The following table covers 9 crystals of space group Cm. Their Debye temperature, longitudinal speed of sound and Young's modulus are not measured values but results of SevenNet-l3i5 calculations that I carried out with SevenNet.

```
crystal	elastic Debye temperature (K)	longitudinal speed of sound (km/s)	Young's modulus (GPa)
Sc3Al2InN6	639.64	7.93	233
Zr2Si2SO7	504.89	6.54	134
W3GeSn2O15	383.76	5.52	132
AlGa4SbP4	349.01	5.32	92
AlGa4SbAsP3	329.72	5.07	88
NaLiY2S4	341.02	5.04	67
ZnSnO3	303.44	4.68	73
La4Se3SO4	283.69	4.50	85
ZnCd2Hg3Te3Se3	142.43	2.87	32
```

Among these crystals, the longitudinal speed of sound reaches its maximum of 7.93 km/s for Sc3Al2InN6 and its minimum of 2.87 km/s for ZnCd2Hg3Te3Se3. Crystals with a higher longitudinal speed of sound mostly have a higher Debye temperature as well. The tendency does not hold for AlGa4SbAsP3 and NaLiY2S4. The longitudinal speed of sound is 5.07 km/s for AlGa4SbAsP3 and 5.04 km/s for NaLiY2S4, so it is higher for AlGa4SbAsP3, whereas the Debye temperature of AlGa4SbAsP3 (329.72 K) is lower than that of NaLiY2S4 (341.02 K).